**Table of electron affinity and surface energy for films with (11-20) faces**

Listed in this table are 12 films with (11-20) faces, together with their electron affinity and surface energy. All values were calculated with PBEsol using VASP 6.6.1.

```
crystal           crystal structure    film  electron affinity (eV)  surface energy (J/m²)
Al2BiAs(11-20)                  R3m   4.2 Å                   3.621                    0.4
AlGa4P2N3(11-20)                R3m   5.1 Å                   4.318                    0.9
Na4HgP2(11-20)                 R-3m   5.0 Å                   2.194                    0.4
InAgO2(11-20)                  R-3m   6.6 Å                   4.675                    0.9
AlIn3P4(11-20)                 P3m1   8.1 Å                   3.769                    0.6
Mg5SeS4(11-20)                  R3m   8.1 Å                   3.280                    0.6
AlBiO3(11-20)                   R-3  10.1 Å                   3.301                    0.8
Al2BAs3(11-20)                 P3m1   3.8 Å                   3.997                    0.5
Sc2CS(11-20)                   P3m1   5.6 Å                   2.489                    1.0
LiAgCl2(11-20)                  R3m   8.0 Å                   3.738                    0.1
CaCuSb(11-20)              P6_3/mmc   4.4 Å                   3.157                    0.9
Cd4HgTe5(11-20)                 R3m   9.2 Å                   3.996                    0.2
```

The electron affinity ranges from 2.194 eV for Na4HgP2(11-20) to 4.675 eV for InAgO2(11-20). Comparison of the surface energy with the electron affinity reveals no consistent tendency in either direction.